### Crystals that contain tellurium: shear modulus and volume per atom

Each row is one of 12 crystals that contain tellurium. The shear modulus and volume per atom come from calculations with SevenNet-0+D3(BJ). The program was SevenNet.

```
crystal          structure  shear modulus (GPa)  volume per atom (Å³)
Mo4TeSe7                Pm                 16.8                 20.74
Mo4Te3Se5               Pm                 16.7                 22.01
Ga4TeSe3              P3m1                 14.4                 25.90
Sb4Te2Se3S              Cm                 10.7                 27.80
Zn2CdHgTe2Se2         Cmm2                 11.7                 28.56
Bi5AsTe3Se3           P3m1                 11.2                 30.10
Bi4Te4SeS             P2/m                 11.9                 31.11
Bi2Te2Se                Cm                 11.0                 32.01
In2TeSe              P-3m1                  7.2                 32.56
MgCdHg2Te4              Pc                  7.7                 34.56
HgTe           zinc blende                  6.5                 35.27
RbK3Na4Te4           P-43m                  3.1                 38.77
```

Mo4TeSe7 has the highest shear modulus in the table, at 16.8 GPa. RbK3Na4Te4 has the lowest shear modulus, at 3.1 GPa. Compare the shear modulus with the volume per atom. In most cases the crystal whose shear modulus is higher has the smaller volume per atom.

Compare Bi4Te4SeS and Sb4Te2Se3S. Bi4Te4SeS has the higher shear modulus, 11.9 GPa against 10.7 GPa. But its volume per atom, 31.11 Å³, is larger than the 27.80 Å³ of Sb4Te2Se3S. The mean shear modulus is 12.4 GPa for the 9 crystals that contain selenium, and 5.8 GPa for the rest.